**Lattice parameter a and density for a set of crystals with the zinc-blende structure**

The lattice parameter a and density of 9 crystals with the zinc-blende structure are listed below. They were computed with VASP 6.6.1, using r2SCAN. The column with the mean atomic mass is not a computed result. It is derived from the formula.

\begin{tabular}{lrrr}
\hline
crystal & a (Å) & density (g/cm³) & mean atomic mass (u) \\
\hline
TlB & 5.44 & 8.9 & 108 \\
InAs & 6.11 & 5.5 & 95 \\
HfB & 5.23 & 8.8 & 95 \\
BeTe & 5.67 & 5.0 & 68 \\
BeSe & 5.17 & 4.2 & 44 \\
MnO & 4.77 & 4.3 & 35 \\
BeS & 4.87 & 2.4 & 21 \\
MgO & 4.56 & 2.8 & 20 \\
LiF & 4.28 & 2.2 & 13 \\
\hline
\end{tabular}

The lattice parameter a ranges from 4.28 Å for LiF to 6.11 Å for InAs. As a tendency, the lattice parameter a is larger in crystals whose mean atomic mass is higher. This does not hold for every pair. Compare TlB with InAs. The mean atomic mass is higher for TlB (108 u) than for InAs (95 u). Still, the lattice parameter a of TlB is smaller, at 5.44 Å against 6.11 Å. Consider BeS 4.87 Å, BeSe 5.17 Å, BeTe 5.67 Å. Only one element changes, going down its group. The lattice parameter a grows each time.